The elastic constant C44, elastic constant C33 and Debye temperature of 9 crystals that contain aluminium were calculated with UPET at the PET-OMat-S level and are collected in the table.

```
crystal               C44 (GPa)  C33 (GPa)  elastic Debye temperature (K)
Sr4Al3GaSi4H4 (P3m1)      43.36         61                          433.6
AlIn5Sb3As3 (P3m1)        19.03         83                          208.1
Al3Co2Ag (P4/mmm)         71.83        153                          443.7
Al4SeC2S (I-4)            93.11        157                          599.6
Al3NiAgIr (P4mm)          63.72        160                          360.8
TaAl2Rh (P4/mmm)          92.02        238                          362.9
AlNi (R-3m)               56.67        315                          438.3
Sc4AlIn2N7 (R3m)          96.92        378                          661.9
Al2CO (R-3m)             101.96        386                          907.1
```

Al2CO has the highest Debye temperature in the table (907.1 K), and AlIn5Sb3As3 the lowest Debye temperature (208.1 K). On the whole, the Debye temperature is higher where the elastic constant C44 is higher. The tendency does not hold for Al3NiAgIr against Sr4Al3GaSi4H4: the elastic constant C44 is higher for Al3NiAgIr (63.72 GPa against 43.36 GPa), whereas its Debye temperature is lower (360.8 K against 433.6 K). TaAl2Rh and AlNi go against the tendency too. Although the elastic constant C44 of TaAl2Rh (92.02 GPa) is higher than that of AlNi (56.67 GPa), the Debye temperature of TaAl2Rh (362.9 K) is lower than that of AlNi (438.3 K).